Calculated with LDA in GPAW, the ionisation energy and band gap of 10 films that contain sulfur are listed here. The crystal structures were relaxed beforehand with PBE.

| crystal | crystal structure | film | ionisation energy (eV) | band gap (eV) |
|---|---|---|---|---|
| ZnS(10-10) | wurtzite | 10.0 Å | 6.3 | 2.073 |
| MgZnSeS(11-20) | P3m1 | 16.1 Å | 6.2 | 1.962 |
| Zn2CdSe2S(010) | Cm | 8.1 Å | 6.1 | 1.639 |
| Cd3TeSeS(010) | Cm | 8.8 Å | 5.9 | 1.281 |
| Al2SeS(100) | Pmn2_1 | 7.5 Å | 5.4 | 1.200 |
| GaCuS2(110) | I-42d | 5.7 Å | 5.6 | 1.078 |
| PbSnS2(11-20) | R-3m | 8.4 Å | 4.8 | 1.034 |
| PbS(001) | rock salt | 18.0 Å | 4.8 | 0.972 |
| MgSnS2(110) | P4/mmm | 5.6 Å | 4.3 | 0.777 |
| Hg3TeS2(110) | – | 7 Å, S at the surface | 5.8 | 0.333 |

Broadly, ionisation energy rises with band gap. An exception is PbSnS2(11-20). Its band gap, 1.034 eV, is larger than that of Hg3TeS2(110), 0.333 eV, but its ionisation energy, 4.8 eV, is lower than the 5.8 eV of Hg3TeS2(110).